Density of states near the Fermi level and volume per atom across crystals of two elements, as calculated

CP2K 2026.2 calculations at the PBE level supplied the density of states near the Fermi level and volume per atom of the 14 crystals of two elements collected here.

| crystal | structure | DOS within 0.2 eV of the Fermi level (states/eV per atom) | volume per atom (Å³) |
|---|---|---|---|
| Ni2B | I4/mcm | 0.6 | 8.778 |
| WN | P6_3/mmc | 0.3 | 10.170 |
| TaN | P-62m | 0.1 | 11.372 |
| ZnCu | CsCl type | 0.3 | 13.139 |
| NiRu3 | Pmmm | 1.3 | 13.201 |
| TaV2 | cubic Laves | 1.3 | 15.087 |
| Al3Cu | C2/m | 0.3 | 15.142 |
| AuPd4 | R-3m | 1.8 | 15.945 |
| Ru2Ge3 | P-3m1 | 0.5 | 16.257 |
| ZrZn3 | P6_3/mmc | 0.4 | 16.530 |
| LuPt3 | Cu3Au type | 0.7 | 17.012 |
| Ti3Ag | I4/mmm | 1.5 | 17.176 |
| TiSi | P6_3/mmc | 0.3 | 20.706 |
| LiMg | R-3m | 0.4 | 21.483 |

Ni2B has the smallest volume per atom in the set, 8.778 Å³, while that of LiMg is the largest, at 21.483 Å³. Set against each other, the volumes per atom and densities of states near the Fermi level of these crystals scatter without a clear pattern. Densities from PBE are usually slightly too low, because the calculated volumes are slightly larger than measured.